The table below lists the distance to the site's neighbours and change in volume per atom of 10 point defects in crystals that contain antimony, all calculated with r2SCAN in VASP.

```
crystal      crystal structure                      defect  mean distance to neighbours (Å)  change in volume (%)
Al4GaSb5                  Imm2                      10% Te                             2.76                  0.76
AlGa2SbAs2                  Cm                    12.5% Ge                             2.44                  0.07
Al2In4Sb5P                P3m1  Te-doped, cell of 36 atoms                             2.87                  0.78
Al3Ga3SbAs5               P3m1                    8.33% Si                             2.52                  0.24
AlIn2SbAs2                P3m1  Ge-doped, cell of 24 atoms                             2.67                  0.84
In4SbAs2N                 Pmm2                     12.5% C                             2.20                 -3.47
ZnSnSb2                  I-42d                      10% Ag                             2.69                  0.20
CoSb3                     Im-3                    12.5% Ni                             2.56                  0.72
AlGa3Sb4                   R3m  Sn-doped, cell of 32 atoms                             2.84                  2.33
GaIn3Sb4                 I-42m  Pb-doped, cell of 32 atoms                             2.95                  2.68
```

The distance to the site's neighbours and the change in volume per atom broadly move together here. Where the distance to the site's neighbours is larger, the change in volume per atom is mostly larger too. An example that breaks the trend is Al4GaSb5 with 10% Te, which has a larger distance to the site's neighbours than Ge-doped AlIn2SbAs2 (2.76 Å and 2.67 Å) but a change in volume per atom that is smaller (0.76 % and 0.84 %).